**Distance to the site's neighbours and substitution energy of phosphorus-doped crystals from calculation**

The following table gives distance to the site's neighbours and substitution energy for 16 phosphorus-doped crystals. The values were obtained with r2SCAN+rVV10, as implemented in the unnamed code.

```json
[
  {"crystal": "MoO3", "crystal structure": "P2_1/m", "defect": "P-doped, cell of 32 atoms", "mean distance to neighbours (Å)": 1.62, "substitution energy (eV)": 4.98},
  {"crystal": "MgB2", "crystal structure": "P6/mmm", "defect": "P-doped, cell of 72 atoms", "mean distance to neighbours (Å)": 1.91, "substitution energy (eV)": -0.44},
  {"crystal": "Cu3AsS4", "crystal structure": "I-42m", "defect": "P-doped, cell of 32 atoms", "mean distance to neighbours (Å)": 2.10, "substitution energy (eV)": -0.61},
  {"crystal": "GaN", "crystal structure": "zinc blende", "defect": "P-doped, cell of 54 atoms", "mean distance to neighbours (Å)": 2.18, "substitution energy (eV)": 2.58},
  {"crystal": "PbO2", "crystal structure": "Pa-3", "defect": "P-doped, cell of 24 atoms", "mean distance to neighbours (Å)": 2.22, "substitution energy (eV)": 2.20},
  {"crystal": "Sr2RuO4", "crystal structure": "I4/mmm", "defect": "P-doped, cell of 35 atoms", "mean distance to neighbours (Å)": 2.23, "substitution energy (eV)": 5.58},
  {"crystal": "TiFe4Si3", "crystal structure": "P4/mmm", "defect": "P-doped, cell of 32 atoms", "mean distance to neighbours (Å)": 2.34, "substitution energy (eV)": 1.14},
  {"crystal": "WMo2Te4Se2", "crystal structure": "P-6m2", "defect": "P-doped, cell of 36 atoms", "mean distance to neighbours (Å)": 2.37, "substitution energy (eV)": 0.51},
  {"crystal": "WMo3Te7Se", "crystal structure": "P3m1", "defect": "P-doped, cell of 48 atoms", "mean distance to neighbours (Å)": 2.39, "substitution energy (eV)": 0.34},
  {"crystal": "WMo3Te4S4", "crystal structure": "P3m1", "defect": "P-doped, cell of 48 atoms", "mean distance to neighbours (Å)": 2.45, "substitution energy (eV)": 1.42},
  {"crystal": "Si5Sn", "crystal structure": "P3m1", "defect": "P-doped, cell of 24 atoms", "mean distance to neighbours (Å)": 2.45, "substitution energy (eV)": 0.41},
  {"crystal": "SnO", "crystal structure": "P4/nmm", "defect": "P-doped, cell of 32 atoms", "mean distance to neighbours (Å)": 2.49, "substitution energy (eV)": 5.20},
  {"crystal": "Y4HfN5", "crystal structure": "I4/m", "defect": "P-doped, cell of 30 atoms", "mean distance to neighbours (Å)": 2.56, "substitution energy (eV)": 2.41},
  {"crystal": "Ca2SnO4", "crystal structure": "Pbam", "defect": "P-doped, cell of 28 atoms", "mean distance to neighbours (Å)": 2.59, "substitution energy (eV)": 6.40},
  {"crystal": "GeSb2Te2Se2", "crystal structure": "–", "defect": "P-doped, sheet, cell of 28 atoms", "mean distance to neighbours (Å)": 2.63, "substitution energy (eV)": 0.75},
  {"crystal": "SiSnTe", "crystal structure": "P4/nmm", "defect": "P-doped, cell of 24 atoms", "mean distance to neighbours (Å)": 2.71, "substitution energy (eV)": 0.87}
]
```

A plot of the substitution energy against the distance to the site's neighbours would show no clear trend for this set. The mean distance to the site's neighbours is 2.56 Å for the 4 crystals that contain tin and 2.25 Å for all others. The largest distance to the site's neighbours belongs to P-doped SiSnTe (2.71 Å). The smallest belongs to P-doped MoO3 (1.62 Å). All defects are treated as neutral. Their energies are given for atoms exchanged with the pure elements.